## Density of states near the Fermi level and change in volume per atom, point defects in crystals that contain titanium

Listed here are 13 point defects in crystals that contain titanium and their density of states near the Fermi level and change in volume per atom, each value calculated by VASP 6.6.1 with PBE.

```
crystal	crystal structure	defect	DOS within 0.4 eV of the Fermi level (states/eV per atom)	change in volume (%)
TiNb3Mo2C3	P3m1	16.7% N	0.6	-0.251
TiIrO4	Pmmm	N-doped, cell of 24 atoms	0.3	0.342
Ti3Nb2C2N3	R3m	16.7% W	0.4	-0.404
TiSi2	Fddd	8.33% V	0.4	-0.926
Hf2Ti2NbC5	R3m	6.67% B	0.2	0.679
ZrTi3Si4	Pm	8.33% V	0.4	-0.667
ZrTi2O	Cmmm	12.5% W	0.8	-2.174
Ti3Mo5N8	Pmm2	12.5% H	0.4	-0.003
Ti6Sn2B	P-62m	Ga-doped, cell of 27 atoms	0.9	-1.540
Hf2Ti2CN	Pm	12.5% V	0.6	-2.250
TiCrO4	Cmmm	Sb-doped, cell of 24 atoms	0.3	2.008
ZrTiC2	R-3m	12.5% P	0.2	5.606
TiAl	WC type	Si-doped, cell of 36 atoms	1.1	-0.594
```

The change in volume per atom of ZrTiC2 with 12.5% P, 5.606 %, is the largest in the table. That of Hf2Ti2CN with 12.5% V, -2.250 %, is the smallest. On the whole, density of states near the Fermi level runs against change in volume per atom: the larger the change in volume per atom, the lower the density of states near the Fermi level, with exceptions. One exception: the change in volume per atom of Si-doped TiAl is larger than that of Hf2Ti2CN with 12.5% V, -0.594 % against -2.250 %, yet its density of states near the Fermi level, 1.1 states/eV per atom, is higher than 0.6 states/eV per atom.